The mean nearest-neighbour distance, density of states near the Fermi level, formation energy and density shown here were obtained from BLYP calculations in VASP for 7 crystals of two elements.

```
crystal          mean nearest-neighbour distance (Å)  DOS within 0.2 eV of the Fermi level (states/eV per atom)  formation energy (eV/atom)  density (g/cm³)
TaMo5 (P4/mmm)                                 2.786                                                      0.611                      −0.086            10.87
Al4Ni (R-3m)                                   2.624                                                      0.401                      −0.205             3.51
VRu (CsCl type)                                2.638                                                      1.930                      −0.224             8.93
LuB6 (Pm-3m)                                   1.827                                                      0.123                      −0.311             5.76
V3Si (Pm-3n)                                   2.450                                                      1.665                      −0.312             5.57
TaAl3 (I4/mmm)                                 2.754                                                      0.160                      −0.323             6.61
ThP2 (P4/nmm)                                  2.921                                                      0.417                      −1.047             6.95
```

Crystals with a larger mean nearest-neighbour distance tended to have a higher density as well. The trend was broken by Al4Ni and LuB6: although the mean nearest-neighbour distance of Al4Ni (2.624 Å) was larger than that of LuB6 (1.827 Å), its density (3.51 g/cm³) was lower than that of LuB6 (5.76 g/cm³). Al4Ni (2.624 Å) and VRu (2.638 Å) were nearly matched in mean nearest-neighbour distance, but not in density, where Al4Ni had 3.51 g/cm³ and VRu had 8.93 g/cm³. Because BLYP tends to give slightly larger volumes than measured, the densities were probably slightly too low.